For 10 crystals that contain oxygen we calculated the maximum lasting d-shell moment, maximum instantaneous d-shell moment and band gap with PBEsol+DMFT in w2dynamics, and the results are in the table below. The crystal structures had been relaxed with HSE06 before these calculations. The calculations assume a paramagnet at 600 K. The mean atomic mass column is taken from the formula rather than from the calculations.

```
crystal    structure  max. lasting moment of a d shell (μB)  mean atomic mass (u)  max. instantaneous moment of a d shell (μB)  band gap (eV)
TiGeP2O           Cc                                  0.000                 39.69                                          1.4            0.9
Sr2ScRuO6       C2/m                                  2.332                 41.73                                          2.6            1.1
SrCrO2        P4/mmm                                  3.818                 42.90                                          3.9            2.1
La2MnCdO6        R-3                                  2.968                 54.12                                          3.2            2.3
La2MgMnO6        R-3                                  2.919                 45.31                                          3.1            2.6
SrMnTeO6        P312                                  2.965                 40.68                                          3.2            2.7
MnSnO3           R-3                                  4.861                 44.33                                          4.9            2.9
NbInO4          P2/c                                  0.022                 45.29                                          1.4            4.7
MgTiO3           R-3                                  0.000                 24.03                                          1.2            4.9
LiNbO3           R3c                                  0.000                 29.57                                          1.4            4.9
```

On the whole, the maximum instantaneous d-shell moment and the maximum lasting d-shell moment go up together: a larger maximum instantaneous d-shell moment tends to come with a larger maximum lasting d-shell moment. The 4 crystals that contain manganese have a mean maximum lasting d-shell moment of 3.428 μB, the others one of 1.029 μB.